### Ionisation energy, minimum direct gap and mean nearest-neighbour distance of films with (100) faces

Below are 8 films with (100) faces with their ionisation energy, minimum direct gap and mean nearest-neighbour distance. All values were calculated in VASP 6.6.1 at the r2SCAN level.

| crystal | crystal structure | film | ionisation energy (eV) | minimum direct gap (eV) | mean nearest-neighbour distance (Å) |
|---|---|---|---|---|---|
| Sr4CoCuN4(100) | C2/m | 12.4 Å | 1.90 | 0.248 | 2.09 |
| SrZnAsF(100) | P4/nmm | 6.1 Å | 3.59 | 1.046 | 2.42 |
| CdHg4Te5(100) | I-4m2 | 9.2 Å | 5.19 | 0.972 | 2.78 |
| AlInP2(100) | P-4m2 | 10.0 Å | 5.55 | 1.667 | 2.42 |
| GaInAs2(100) | Pmn2_1 | 4.1 Å | 5.64 | 2.066 | 2.45 |
| Zn3Se2S(100) | Cmc2_1 | 17.6 Å | 6.11 | 2.481 | 2.36 |
| BaClF(100) | P4/nmm | 4.3 Å | 7.50 | 6.389 | 2.71 |
| TaAlO4(100) | C2/m | 5.8 Å | 7.97 | 4.943 | 1.84 |

In this table the mean nearest-neighbour distance and the ionisation energy show no clear relation. CdHg4Te5(100) has the largest mean nearest-neighbour distance, at 2.78 Å. TaAlO4(100) has the smallest, at 1.84 Å.